This section collects volume per atom and Fermi velocity for 8 crystals that contain scandium. The values are results of LDA calculations carried out with the unnamed code.

\begin{tabular}{lrrr}
\hline
crystal & structure & volume per atom (Å³) & mean Fermi velocity (×10⁵ m/s) \\
\hline
ScTiN2 & P4/mmm & 9.87 & 6.75 \\
Sc2CoPb & P4/mmm & 18.50 & 3.94 \\
ScCuAsCl & R3m & 21.16 & 2.68 \\
ScPdSn & half-Heusler & 20.45 & 3.29 \\
Sc2AlCo & P4/mmm & 16.17 & 3.48 \\
ScC & rock salt & 12.10 & 5.90 \\
Sc2CoSn & P4/mmm & 17.60 & 3.47 \\
Sc2GaCo & P4/mmm & 15.78 & 3.74 \\
\hline
\end{tabular}

The volume per atom ranges from 9.87 Å³ for ScTiN2 to 21.16 Å³ for ScCuAsCl. The volume per atom and the Fermi velocity tend to move in opposite directions: a larger volume per atom usually comes with a lower Fermi velocity. An exception is found in Sc2CoPb and Sc2AlCo. The volume per atom is 18.50 Å³ for Sc2CoPb and 16.17 Å³ for Sc2AlCo, so Sc2CoPb has the larger volume per atom, while its Fermi velocity, 3.94 ×10⁵ m/s, is higher than that of Sc2AlCo, 3.48 ×10⁵ m/s.